The following values of the change in volume per atom, substitution energy and distance to the site's neighbours refer to 7 lead-doped crystals and were obtained from PET-OMat-S+D3(BJ) calculations performed with UPET.

```
crystal   crystal structure                      defect  change in volume (%)  substitution energy (eV)  mean distance to neighbours (Å)
SbBr3                   R-3  Pb-doped, cell of 32 atoms                  1.81                    −0.420                             3.01
BiSbBr6                  R3  Pb-doped, cell of 32 atoms                  1.82                     0.150                             3.01
Al3InAs4              P-43m  Pb-doped, cell of 32 atoms                  2.21                     1.662                             2.74
GaAlAs2                P3m1  Pb-doped, cell of 48 atoms                  1.60                     1.786                             2.71
LiZnP          half-Heusler  Pb-doped, cell of 48 atoms                  4.36                     4.346                             2.70
MgAlInO4                R3m  Pb-doped, cell of 28 atoms                  6.13                     6.797                             2.20
Sc2InN3                Immm  Pb-doped, cell of 30 atoms                  2.47                     6.909                             2.37
```

For most pairs of crystals in the table, the one with the higher substitution energy has the smaller distance to the site's neighbours. An exception is Pb-doped Sc2InN3 compared with Pb-doped MgAlInO4: its substitution energy is higher, 6.909 eV against 6.797 eV, yet its distance to the site's neighbours, 2.37 Å, is larger than the 2.20 Å of Pb-doped MgAlInO4. The 3 crystals that contain indium have a mean distance to the site's neighbours of 2.44 Å, against 2.86 Å for the remaining entries. The defects are neutral, and their energies refer to atoms exchanged with the pure elements.